**Computed values of ionisation energy and band gap for films with (001) faces**

The table below lists the ionisation energy and band gap of 8 films with (001) faces, as calculated with r2SCAN in the unnamed plane-wave code.

| crystal | crystal structure | film | ionisation energy (eV) | band gap (eV) |
|---|---|---|---|---|
| Al2Ga2GeO8(001) | C2/m | 15.2 Å | 6.99 | 2.151 |
| AgIO4(001) | I4_1/a | 8.8 Å | 7.39 | 0.818 |
| NaMgF3(001) | Pnma | 5.4 Å | 8.17 | 6.541 |
| RuS2(001) | Pnnm | 19.8 Å | 5.01 | 0.296 |
| NaAgCl2(001) | – | 11 Å, Na at the surface | 5.04 | 2.385 |
| LuGaO3(001) | C2/m | 6.0 Å | 6.62 | 2.554 |
| ScVO4(001) | I4_1/a | 10.6 Å | 8.12 | 2.788 |
| HfO2(001) | P2_1/c | 5.2 Å | 7.41 | 4.795 |

The ionisation energy ranges from 5.01 eV for RuS2(001) to 8.17 eV for NaMgF3(001). A higher ionisation energy is usually accompanied by a larger band gap in this table.

An exception is AgIO4(001) compared with NaAgCl2(001). Its ionisation energy is higher: 7.39 eV versus 5.04 eV. Its band gap is smaller: 0.818 eV versus 2.385 eV. A similar ionisation energy does not imply a similar band gap: NaMgF3(001) and ScVO4(001) have ionisation energies of 8.17 eV and 8.12 eV but band gaps of 6.541 eV and 2.788 eV.